**Crystals of space group Cmmm: volume per atom and density**

For 9 crystals of space group Cmmm, I ran PBEsol+D3 calculations in GPAW and collected the volume per atom and density in the table below. The mean atomic mass follows from the formula alone and was not computed.

```
crystal	volume per atom (Å³)	density (g/cm³)	mean atomic mass (u)
TaW	16.13	18.78	182
WMo	15.14	15.34	140
NbW	15.93	14.42	138
TiW	15.20	12.66	116
NbRu	14.91	10.80	97
CuPd	12.91	10.93	85
Ge	18.12	6.66	73
TiNb	16.20	7.21	70
TiSi	13.65	4.62	38
```

The extremes of the density are TaW at 18.78 g/cm³ and TiSi at 4.62 g/cm³. There is a tendency for the density to be higher where the mean atomic mass is higher. The trend breaks for NbRu and CuPd. Although NbRu has the higher mean atomic mass of the two (97 u and 85 u), its density is lower, at 10.80 g/cm³ against 10.93 g/cm³. The 4 crystals that contain tungsten have a mean density of 15.30 g/cm³, against 8.04 g/cm³ for the rest.